Calculations with DD-r2SCANH in the unnamed plane-wave code were carried out for 10 crystals that contain magnesium. The table lists the resulting band gaps. The structures were not relaxed in these runs. They had been relaxed earlier with r2SCAN. No calculation was needed for the mean atomic mass, which followed from the formula.

| crystal | structure | band gap (eV) | mean atomic mass (u) |
|---|---|---|---|
| MgSiP2 | I-42d | 2.2 | 28.58 |
| MgSnO3 | R-3 | 5.9 | 38.20 |
| MgSiAsP | I2_12_12_1 | 2.1 | 39.57 |
| MgSe | rock salt | 3.4 | 51.64 |
| Mg2TiGeO6 | C2/m | 4.7 | 26.51 |
| La2MgHfO6 | R-3 | 7.2 | 57.66 |
| MgZrN2 | P3m1 | 3.6 | 35.89 |
| MgCd2Se3 | Cc | 2.7 | 81.01 |
| MgO | zinc blende | 7.3 | 20.15 |
| MgTiN2 | P3m1 | 2.6 | 25.05 |

Sorting the entries by mean atomic mass did not bring any order into the band gap. A mean band gap of 6.3 eV was found for the 4 crystals that contain oxygen, compared with 2.8 eV for the remainder. The band gap ranged from 2.1 eV for MgSiAsP to 7.3 eV for MgO.